**Results for crystals of space group Pm, volume per atom, maximum zone-centre phonon frequency without LO shift and shear modulus**

Here are calculated values for 16 crystals of space group Pm, covering volume per atom, maximum zone-centre phonon frequency without LO shift and shear modulus, obtained with MACE-MPA-0 using MACE.

```
crystal      volume per atom (Å³)  max. phonon at Γ, no LO shift (cm⁻¹)  shear modulus (GPa)
Ag2PdSn                    18.362                                   149                20.53
MnCo2Pd5                   14.400                                   233                57.57
Co2Pd2Si3Ge                13.543                                   351                63.51
NiPt7Si5Ge3                15.453                                   362                58.72
Al2In2SbP3                 25.396                                   363                27.80
Ni3PdSi4                   12.758                                   374                69.69
Ti4Ni3IrSi4                13.629                                   380                85.30
Ti4CoNi3Si4                13.222                                   395                84.32
IrRu3Si4                   13.900                                   402               119.16
PtIrSi                     14.413                                   410                42.89
Ti2CoWSi4                  13.678                                   413                63.26
InBAsP                     19.473                                   438                22.57
In3AsPN                    23.265                                   451                26.78
Mg3CdO4                    13.245                                   545                35.37
Ti3NbB4                    10.812                                   621               166.65
Hf2SiGeO8                  10.707                                   815               109.93
```

The shear modulus and the volume per atom broadly run against each other here: where the first is higher, the second is usually smaller. The trend breaks for IrRu3Si4 relative to Ni3PdSi4, where a higher shear modulus (119.16 GPa rather than 69.69 GPa) comes with a volume per atom that is larger, namely 13.900 Å³ rather than 12.758 Å³. The mean shear modulus is 25.72 GPa over the 3 crystals that contain indium and 75.15 GPa over the others. Looking at the shear modulus, the extremes are Ti3NbB4 at 166.65 GPa and Ag2PdSn at 20.53 GPa.